Crystals that contain titanium: calculated density and volume per atom

For 8 crystals that contain titanium, the table reports density and volume per atom as obtained from calculations with revPBE+D4. These calculations were carried out in VASP 6.6.1. The mean atomic mass requires no calculation beyond the formula of each crystal.

| crystal | structure | mean atomic mass (u) | density (g/cm³) | volume per atom (Å³) |
|---|---|---|---|---|
| TiO2 | I4_1/amd | 26.6 | 3.88 | 11.4 |
| TiSi2 | Fddd | 34.7 | 4.25 | 13.6 |
| TiC | WC type | 29.9 | 4.71 | 10.6 |
| TiB2 | P6/mmm | 23.2 | 4.72 | 8.2 |
| TiC | rock salt | 29.9 | 5.02 | 9.9 |
| TiSe2 | CdI2 type | 68.6 | 5.51 | 20.7 |
| BaTiO3 | P4mm | 46.6 | 5.84 | 13.3 |
| TiTe2 | CdI2 type | 101.0 | 6.59 | 25.4 |

At 25.4 Å³, the volume per atom of TiTe2 is the largest in the set. At 8.2 Å³, that of TiB2 is the smallest. Where the mean atomic mass is higher, the volume per atom is usually larger as well. A counterexample is found in TiC (rock salt) and TiO2. With 29.9 u against 26.6 u, TiC (rock salt) has the higher mean atomic mass. With 9.9 Å³ against 11.4 Å³, its volume per atom is still smaller than that of TiO2.